### Crystals that contain silicon: densities of states near the Fermi level

Here we compare densities of states near the Fermi level for 6 crystals that contain silicon. The values come from calculations with AM05, run in SIESTA 5.4.2. The structures were relaxed beforehand with LDA, a different method. The calculations do not give the mean atomic mass. It follows directly from the formula.

```
crystal           mean atomic mass (u)  DOS within 0.2 eV of the Fermi level (states/eV per atom)
Ta3SiGe2 (P-3m1)                   119                                                       0.65
Ta3SiC2 (P-3m1)                     99                                                       0.45
Ta3SiB2 (P-3m1)                     99                                                       0.37
NiPdPt2Si4 (Pm)                     83                                                       0.26
SiGe7 (R3)                          67                                                       0.15
NaAlSi (P4/nmm)                     26                                                       0.14
```

Ta3SiGe2 has the highest density of states near the Fermi level in the table, at 0.65 states/eV per atom. NaAlSi has the lowest density of states near the Fermi level, at 0.14 states/eV per atom. Mean atomic mass and density of states near the Fermi level tend to move together. Where the mean atomic mass is higher, the density of states near the Fermi level is mostly higher.